For 8 crystals with the Heusler structure we compute the Young's modulus, elastic constant C12, mean nearest-neighbour distance and Poisson's ratio with PBEsol, using GPAW 26.7.0, and collect the results in the table below.

```
crystal  Young's modulus (GPa)  C12 (GPa)  mean nearest-neighbour distance (Å)  Poisson's ratio
VAlFe2                     365        138                               2.4503            0.244
Al2FeRh                    290        135                               2.5288            0.259
TiAlRu2                    262        164                               2.6111            0.308
TiNi2Sn                    117        167                               2.6136            0.389
ZnNi2Ge                    113        170                               2.4793            0.394
Zn2AgAu                     77        128                               2.7041            0.403
NaLi2As                     65         22                               2.7723            0.200
KGa2In                      29         24                               3.1145            0.355
```

The Young's modulus and the mean nearest-neighbour distance largely run against each other: where the Young's modulus is higher, the mean nearest-neighbour distance is usually smaller. Compare TiAlRu2 with ZnNi2Ge. The Young's modulus of TiAlRu2 is higher (262 GPa against 113 GPa), while its mean nearest-neighbour distance is larger (2.6111 Å against 2.4793 Å).